This table reports calculated volume per atom, lattice parameter b and band gap for 13 crystals of space group Pm that contain selenium. The calculations used LDA in CP2K. Band gaps from LDA are as a rule smaller than the measured values. Densities from LDA tend to be slightly too high, because the calculated volumes are usually slightly smaller than measured.

```
crystal        volume per atom (Å³)  b (Å)  band gap (eV)
Zn4Te3Se                      25.91  4.176          0.814
Sb4Se3S3                      24.75  3.906          0.782
SnSeS                         23.08  3.724          0.524
In8Se7S                       27.81  3.965          0.260
Ge6Te2Se3S                    22.49  3.950          0.221
Bi2Sb6Te6Se5S                 28.61  4.153          0.183
Pb6Te2Se3S                    28.22  4.306          0.170
Hg2Pb2Te3Se                   31.89  4.427          0.150
Mo2Te3Se                      23.57  3.417          0.000
ZnHg3Se2S2                    24.77  4.115          0.000
Hg4Te2SeS                     29.92  4.393          0.000
Cd6Sn2TeSe7                   23.33  4.068          0.000
Sn6Te2Se3S                    26.92  4.229          0.000
```

In most cases, the volume per atom is larger where the lattice parameter b is larger. The tendency does not hold for Ge6Te2Se3S relative to Mo2Te3Se: with 3.950 Å against 3.417 Å, Ge6Te2Se3S has the larger lattice parameter b, but its volume per atom of 22.49 Å³ is smaller than that of Mo2Te3Se, 23.57 Å³.

Likewise, Zn4Te3Se has a larger lattice parameter b than In8Se7S (4.176 Å and 3.965 Å, respectively), while the volume per atom of Zn4Te3Se (25.91 Å³) is smaller than that of In8Se7S (27.81 Å³). Among the entries, the largest lattice parameter b belongs to Hg2Pb2Te3Se, at 4.427 Å, and the smallest to Mo2Te3Se, at 3.417 Å. For Ge6Te2Se3S 3.950 Å, Sn6Te2Se3S 4.229 Å, Pb6Te2Se3S 4.306 Å, which differ only in one element taken down a group, the lattice parameter b grows steadily. A mean lattice parameter b of 4.312 Å is found for the 3 crystals that contain mercury, against 3.989 Å for the rest.